Table of ionisation energy, electron affinity and band gap: films that contain cadmium

The table lists ionisation energy, electron affinity and band gap for 7 films that contain cadmium, calculated with PBE+D4 in CP2K. All crystal structures had first been relaxed with PBE.

| crystal | crystal structure | film | ionisation energy (eV) | electron affinity (eV) | band gap (eV) |
|---|---|---|---|---|---|
| Cd3Br4F2(100) | I4/mmm | 12.2 Å | 7.07 | 5.282 | 1.8 |
| ZnCdHg2S4(010) | Cm | 4.1 Å | 5.88 | 4.151 | 1.7 |
| ZnCdO2(11-20) | P3m1 | 3.4 Å | 5.90 | 4.379 | 1.5 |
| HgCdSe2(11-20) | P3m1 | 6.6 Å | 5.65 | 4.205 | 1.4 |
| Cd5Te2S3(100) | I-4m2 | 6.6 Å | 5.13 | 4.019 | 1.1 |
| BaCd2Sb2(11-20) | P-3m1 | 7.3 Å | 3.76 | 3.290 | 0.5 |
| CdAs(001) | Pbca | 12.2 Å | 4.40 | 4.014 | 0.4 |

Crystals with a larger electron affinity mostly have a higher ionisation energy as well. Compare HgCdSe2(11-20) with ZnCdHg2S4(010). With 4.205 eV, HgCdSe2(11-20) has the larger electron affinity (against 4.151 eV), yet its ionisation energy of 5.65 eV is lower than the 5.88 eV of ZnCdHg2S4(010). Electron affinity ranges from 3.290 eV for BaCd2Sb2(11-20) to 5.282 eV for Cd3Br4F2(100).